## Distance to the site's neighbours, density of states near the Fermi level and change in volume per atom of point defects in crystals that contain lanthanum

We consider 19 point defects in crystals that contain lanthanum. Their distance to the site's neighbours, density of states near the Fermi level and change in volume per atom were calculated at the r2SCAN level with the unnamed code and are listed in the table.

```
crystal    crystal structure                                                             defect  mean distance to neighbours (Å)  DOS within 0.4 eV of the Fermi level (states/eV per atom)  change in volume (%)
LaHg                  P4/mmm  Zn-doped, +3% biaxial strain in the (001) plane, cell of 32 atoms                            3.559                                                       1.08                -0.415
La3Sc                   Imm2                                                             20% Hf                            3.539                                                       1.54                -1.281
La5Pb3              P6_3/mcm                                         Sr-doped, cell of 32 atoms                            3.524                                                       0.81                 0.415
La2Al7Cu                P4mm                                                             10% Ba                            3.472                                                       0.31                 0.925
La2Sb                 I4/mmm                                         Pb-doped, cell of 30 atoms                            3.432                                                       1.09                 0.539
La2SeS                P4/mmm                                         Cl-doped, cell of 32 atoms                            3.121                                                       0.58                 0.165
La7Ni3                P6_3mc                                                           8.33% Pd                            3.020                                                       1.03                 0.694
LaScPd6               P4/mmm                                         Au-doped, cell of 32 atoms                            2.857                                                       0.32                 0.360
La3Pd3As4              I-43d                                                           8.33% Zn                            2.804                                                       0.68                 0.092
La3GaO                 Pm-3m                                         Cl-doped, cell of 40 atoms                            2.679                                                       0.69                 3.101
La2BiO2               I4/mmm                                          S-doped, cell of 25 atoms                            2.647                                                       0.18                 3.723
LaPd2As2              I4/mmm                                         Au-doped, cell of 25 atoms                            2.639                                                       0.32                 1.105
LaIrGe                I4_1md                                         Cd-doped, cell of 30 atoms                            2.607                                                       0.61                 1.208
LaPd2Sb2              P4/nmm                                                           12.5% Ge                            2.492                                                       0.41                -1.673
LaIrSi3                 I4mm                                         Pd-doped, cell of 25 atoms                            2.446                                                       0.30                 0.265
LaIrGe3                 I4mm                                         As-doped, cell of 25 atoms                            2.407                                                       0.30                 0.280
LaCu2Ge2              I4/mmm                                                             25% Si                            2.397                                                       0.27                -1.482
LaCuO3                  R-3c                                          F-doped, cell of 40 atoms                            2.052                                                       0.25                 0.954
La2CuO4                 Cmce                                                            6.25% N                            1.873                                                       0.17                -0.839
```

The largest change in volume per atom in the table belongs to S-doped La2BiO2 (3.723 %), and the smallest to LaPd2Sb2 with 12.5% Ge (-1.673 %). For these crystals, knowing the change in volume per atom says little about the density of states near the Fermi level. Averaged over the 4 crystals that contain oxygen, the change in volume per atom is 1.735 %. For the remaining crystals, the average is 0.080 %.